# Overview of formation energy and mean nearest-neighbour distance in crystals that contain tungsten

For 6 crystals that contain tungsten, the table gives the formation energy and mean nearest-neighbour distance calculated with r2SCAN in VASP 6.6.1. The column for mean atomic mass is derived from the formula alone.

```
crystal      structure  mean atomic mass (u)  formation energy (eV/atom)  mean nearest-neighbour distance (Å)
TaAl2W3Mo2          C2                   122                       −0.18                               2.5711
TaNb2WP4          Amm2                    84                       −0.92                               2.4963
NbAlWC          P6_3mc                    79                       −0.33                               2.2995
W3MoO12           I4mm                    52                       −2.25                               1.8195
TaW3Si7Ge           Cm                    83                       −0.27                               2.6180
W2Mo2Si5Ge3       Amm2                    76                       −0.21                               2.6047
```

The table shows a tendency for a larger mean nearest-neighbour distance to go along with a higher formation energy. One exception is TaW3Si7Ge: its mean nearest-neighbour distance is larger than that of TaAl2W3Mo2 (2.6180 Å against 2.5711 Å), yet its formation energy is lower (−0.27 eV/atom against −0.18 eV/atom). Of all entries, TaW3Si7Ge has the largest mean nearest-neighbour distance, at 2.6180 Å, and W3MoO12 the smallest, at 1.8195 Å.